# Table of effective hole mass and elastic constant C33 for crystals that contain zinc

This table covers 8 crystals that contain zinc. For each crystal it gives effective hole mass and elastic constant C33. The values come from LDA calculations run in VASP 6.6.1.

| crystal | hole mass (mₑ) | C33 (GPa) |
|---|---|---|
| MgZn2CdO4 (P-4m2) | 0.520 | 162 |
| Zn3CdSe3S (R3m) | 0.240 | 121 |
| Mg2ZnCdO4 (P3m1) | 1.083 | 205 |
| ZnGeN2 (R-3m) | 0.618 | 448 |
| MgZn2CdO4 (P3m1) | 0.641 | 217 |
| Zn3Te2Se (P3m1) | 0.179 | 108 |
| MgZnGe2O6 (R3) | 2.101 | 297 |
| Zn2TeSe (P3m1) | 0.204 | 122 |

Of all crystals in the table, MgZnGe2O6 has the largest effective hole mass, with 2.101 mₑ. Zn3Te2Se has the smallest, with 0.179 mₑ. Sorting by effective hole mass gives a rough picture of the elastic constant C33. Crystals with a larger effective hole mass mostly also have a higher elastic constant C33. Mg2ZnCdO4 and ZnGeN2 are an example of an exception. Although the effective hole mass of Mg2ZnCdO4 is larger, at 1.083 mₑ against 0.618 mₑ, its elastic constant C33 is lower, at 205 GPa against 448 GPa. The 3 crystals that contain selenium have a mean effective hole mass of 0.208 mₑ. The other crystals have a mean effective hole mass of 0.993 mₑ.